In this section we look at 9 point defects in crystals that contain carbon, whose change in volume per atom and distance to the site's neighbours were calculated with rSCAN in VASP 6.6.1 and are given in the table below.

```
crystal   crystal structure                                           defect  change in volume (%)  mean distance to neighbours (Å)
SiC                  P6_3mc                        B-doped, cell of 32 atoms                   1.4                            1.941
Si7Ge3C4               Imm2                                            25% N                   0.3                            2.075
NbSi2C3                P3m1                                          16.7% B                   1.8                            2.077
LiC                    Immm  25% Mg, −1.5% biaxial strain in the (100) plane                  -3.1                            2.168
LuNi2B2C             I4/mmm                                           25% Al                   4.0                            2.213
TaNbC2                 R-3m                        W-doped, cell of 28 atoms                  -0.6                            2.227
Hf3TiCN3               P4mm                                         16.7% Nb                  -1.2                            2.248
Ta2W3CN4              P-6m2                        S-doped, cell of 40 atoms                   1.6                            2.324
ZrV2CN2                P3m1                                            25% S                   9.2                            2.597
```

For these crystals, knowing the change in volume per atom tells us little about the distance to the site's neighbours, since the two are not clearly related here.